We report mean nearest-neighbour distance and minimum direct gap of 8 sheets that contain indium, all computed with LDA using GPAW 26.7.0.

```
crystal                          form  mean nearest-neighbour distance (Å)  minimum direct gap (eV)
ScInS3                   single layer                               2.5054                     2.50
GaInSe2                  single layer                               2.5267                     1.68
In2SeS         turned 180°, S over Se                               2.5522                     1.41
GaInTeSe                 single layer                               2.5949                     1.78
GaInTe2    parallel, Te over a hollow                               2.6441                     0.97
InSbTeSe2                single layer                               2.7763                     1.12
InBiTe2S                 single layer                               2.8304                     0.99
InSnBiTe4                single layer                               2.9888                     0.60
```

A larger mean nearest-neighbour distance tends to go with a smaller minimum direct gap. An exception is GaInTeSe: its mean nearest-neighbour distance is larger than that of GaInSe2 (2.5949 Å against 2.5267 Å), yet its minimum direct gap is larger (1.78 eV against 1.68 eV). Among these crystals, InSnBiTe4 shows the largest mean nearest-neighbour distance and ScInS3 the smallest, with 2.9888 Å and 2.5054 Å.